# Sheets that contain sulfur and their calculated mean nearest-neighbour distance and layer spacing

For 7 sheets that contain sulfur, the mean nearest-neighbour distance and layer spacing were obtained from PET-OMat-S+D3(BJ) calculations carried out in UPET, and the results are compiled below.

| crystal | form | mean nearest-neighbour distance (Å) | layer spacing (Å) |
|---|---|---|---|
| YInSe2S | 3 layers | 2.71 | 9.242 |
| In2SeS | 4 layers | 2.60 | 8.102 |
| WTeS | 4 layers | 2.52 | 6.411 |
| GaInS2 | 3 layers | 2.45 | 7.867 |
| MoSeS | 3 layers | 2.44 | 6.250 |
| WS2 | 3 layers | 2.41 | 6.148 |
| MoS2 | 5 layers | 2.40 | 6.101 |

The upper end of the mean nearest-neighbour distance range is occupied by YInSe2S (2.71 Å) and the lower end by MoS2 (2.40 Å). A broad positive correlation between layer spacing and mean nearest-neighbour distance is observed, with a larger layer spacing mostly going together with a larger mean nearest-neighbour distance. One counterexample is found in GaInS2, whose layer spacing is larger than that of WTeS (7.867 Å against 6.411 Å) while its mean nearest-neighbour distance is smaller (2.45 Å against 2.52 Å).